**Table of density, band gap, formation energy and volume per atom for crystals that contain oxygen**

For 9 crystals that contain oxygen, the density, band gap, formation energy and volume per atom were calculated with PBE using CP2K. The results are given in the table below.

```
crystal           density (g/cm³)  band gap (eV)  formation energy (eV/atom)  volume per atom (Å³)
NaLi7O4 (P-43m)             2.012          4.240                      −1.679                  9.32
AlGaO3 (Pmn2_1)             3.282          2.316                      −2.272                 14.64
Ge2SnS5O (P1)               3.334          1.360                      −0.401                 24.36
CsAgO (Cmcm)                4.460          1.451                      −0.747                 31.87
Y3ScO6 (R3)                 4.849          4.579                      −3.522                 13.96
ZrHf2TaO8 (C222)            7.554          0.000                      −3.272                 13.87
HfWSi2O8 (Pm)               7.625          0.000                      −2.494                  9.92
GaBiTeO2 (I4mm)             7.960          0.000                      −0.809                 18.29
LiMgOs2O6 (R32)             8.127          0.000                      −1.446                 10.37
```

Crystals with a higher density generally had a smaller band gap, although the trend was not strict. For Y3ScO6 and AlGaO3, the relation was reversed: Y3ScO6 had the higher density (4.849 g/cm³, compared with 3.282 g/cm³), yet its band gap (4.579 eV) was larger than that of AlGaO3 (2.316 eV).